Table of volume per atom and density for crystals that contain fluorine

The following table contains the volume per atom and density of 11 crystals that contain fluorine. None of the values are measured. They were obtained from calculations with PBE in VASP 6.6.1. The mean atomic mass is derived from the composition given by the formula, not from any calculation.

\begin{tabular}{lrrrr}
\hline
crystal & structure & mean atomic mass (u) & volume per atom (Å³) & density (g/cm³) \\
\hline
Be3F2 & P6/mmm & 13.01 & 16.37 & 1.3 \\
MnF2 & P6/mmm & 30.98 & 11.13 & 4.6 \\
CdF4 & Im-3m & 37.68 & 14.42 & 4.3 \\
CdF3 & Im-3m & 42.35 & 12.99 & 5.4 \\
ZrTlF6 & Fm-3m & 51.20 & 21.87 & 3.9 \\
Ge2F & Fmmm & 54.75 & 15.80 & 5.8 \\
Y2F & Pbcn & 65.60 & 22.32 & 4.9 \\
CdF & R-3m & 65.70 & 16.36 & 6.7 \\
Sr2HfF3 & P6/mmm & 68.45 & 21.40 & 5.3 \\
TaNb3F2 & P6/mmm & 82.94 & 15.38 & 9.0 \\
Hf4F3 & P-3m1 & 110.14 & 17.16 & 10.7 \\
\hline
\end{tabular}

The density and the mean atomic mass tend to rise together: most crystals with a higher density also have a higher mean atomic mass. The comparison of MnF2 with ZrTlF6 runs against this pattern. Although MnF2 has a higher density (4.6 g/cm³ versus 3.9 g/cm³), its mean atomic mass of 30.98 u is lower than that of ZrTlF6 (51.20 u). ZrTlF6 has heavier atoms than MnF2, yet it is less dense. The reason is the volume per atom, which is 21.87 Å³ for ZrTlF6 against 11.13 Å³ for MnF2. Among the crystals in the table, Hf4F3 has the highest density, at 10.7 g/cm³, and Be3F2 the lowest, at 1.3 g/cm³.